Table of ionisation energy, surface energy and minimum direct gap for films with (10-10) faces

For each of 12 films with (10-10) faces the table gives ionisation energy, surface energy and minimum direct gap from PBEsol calculations run in GPAW.

```
crystal             crystal structure    film  ionisation energy (eV)  surface energy (J/m²)  minimum direct gap (eV)
CsICl2(10-10)                    R-3m   3.6 Å                   6.619                  0.092                    2.894
Al2S3(10-10)                     R-3c   7.0 Å                   6.254                  0.580                    2.229
ScAl2InO6(10-10)                P-3m1   8.4 Å                   5.905                  1.158                    2.061
AlP(10-10)                   wurtzite  16.7 Å                   5.694                  0.876                    1.816
CdSe(10-10)                  wurtzite  14.9 Å                   5.684                  0.309                    0.993
Mg2ZnO3(10-10)                  P-3m1   5.2 Å                   5.591                  2.329                    1.334
Mg3Zn2CdTe6(10-10)               P31m  20.1 Å                   5.508                  0.299                    1.710
ZnS(10-10)                     P6_3mc  10.9 Å                   5.142                  0.882                    0.982
HgS(10-10)                     P6_3mc   3.6 Å                   5.066                  0.248                    0.806
BP(10-10)                    wurtzite  13.8 Å                   4.934                  1.676                    1.325
Pb3SeS2(10-10)                  P-3m1  11.0 Å                   4.860                  0.455                    0.745
Li3P(10-10)                  P6_3/mmc  10.9 Å                   3.806                  1.484                    0.363
```

Sorting by ionisation energy roughly sorts by minimum direct gap as well, with larger minimum direct gaps mostly among crystals of higher ionisation energy. An exception: CdSe(10-10) has a higher ionisation energy than Mg3Zn2CdTe6(10-10) (5.684 eV against 5.508 eV), yet its minimum direct gap is smaller (0.993 eV against 1.710 eV).

No crystal in the table exceeds CsICl2(10-10) in minimum direct gap (2.894 eV), and none falls below Li3P(10-10) (0.363 eV). Crystals that contain aluminium (3 in the table) average 2.035 eV in minimum direct gap, while the others average 1.239 eV.